Crystals of space group P-6m2, calculated density and volume per atom

Calculations with PBEsol in VASP were performed for 13 crystals of space group P-6m2, and the resulting density and volume per atom are collected in the table below. The mean atomic mass is included for reference. It is obtained from the formula, not from the calculations.

\begin{tabular}{lrrr}
\hline
crystal & mean atomic mass (u) & density (g/cm³) & volume per atom (Å³) \\
\hline
Ca2Y2Sb2C & 73 & 4.3 & 28.270 \\
Mg2BrCl3 & 39 & 2.5 & 26.397 \\
LiMg7 & 22 & 1.7 & 22.057 \\
MgSnO2 & 44 & 4.7 & 15.389 \\
NbMoBr2N2 & 63 & 6.8 & 15.386 \\
GaHg2BC2 & 84 & 9.2 & 15.226 \\
VPt4Ge & 151 & 16.9 & 14.805 \\
TiCrAlC & 35 & 4.7 & 12.151 \\
ZnIn2GeO6 & 46 & 6.4 & 11.979 \\
Zr3HfN4 & 64 & 9.0 & 11.685 \\
HfTaAl3C4 & 54 & 8.0 & 11.303 \\
HfTa3N4 & 97 & 15.2 & 10.643 \\
MnMoN2 & 45 & 8.2 & 9.042 \\
\hline
\end{tabular}

Crystals with a higher density mostly have a higher mean atomic mass as well. An exception is found in MnMoN2 and Ca2Y2Sb2C: MnMoN2 has the higher density of the two (8.2 g/cm³ against 4.3 g/cm³), yet its mean atomic mass is lower than that of Ca2Y2Sb2C (45 u against 73 u).

Because density is the mean atomic mass divided by the volume per atom, the smaller density of Ca2Y2Sb2C relative to MnMoN2 is explained by the room its atoms take up. Its volume per atom is 28.270 Å³, compared with 9.042 Å³ for MnMoN2, which more than offsets its heavier atoms. VPt4Ge is found to have the highest density in the table (16.9 g/cm³), while LiMg7 has the lowest (1.7 g/cm³).